Below, the table shows the minimum direct gap, density and volume per atom of 8 crystals that contain oxygen, as we calculate them with r2SCAN+rVV10 in the unnamed plane-wave code. The mean atomic mass does not come from the calculations. It follows directly from the chemical formula.

\begin{tabular}{lrrrrr}
\hline
crystal & structure & minimum direct gap (eV) & density (g/cm³) & mean atomic mass (u) & volume per atom (Å³) \\
\hline
MgZn2Cd3O6 & P31m & 0.72 & 5.90 & 49.02 & 13.79 \\
Li2WPbO6 & P4/m & 0.76 & 7.01 & 50.09 & 11.87 \\
TaInPb2O6 & P4/mmm & 2.73 & 9.77 & 80.62 & 13.70 \\
WMo3O12 & Pm & 2.80 & 5.59 & 41.48 & 12.32 \\
YCuO2 & P6\_3/mmc & 2.99 & 5.05 & 46.11 & 15.17 \\
YHO & Fddd & 2.99 & 4.20 & 35.30 & 13.97 \\
YVO4 & I4\_1/a & 3.16 & 4.83 & 33.97 & 11.69 \\
ZnGeO3 & R-3 & 3.39 & 6.32 & 37.20 & 9.78 \\
\hline
\end{tabular}

As a rule, the table shows a lower mean atomic mass for crystals whose minimum direct gap is larger. TaInPb2O6 does not follow this trend. Its minimum direct gap is larger than that of MgZn2Cd3O6 (2.73 eV against 0.72 eV), but its mean atomic mass is higher (80.62 u against 49.02 u).

Some of these crystals exist only on paper, and calculations like these do not reveal whether all of them can be made.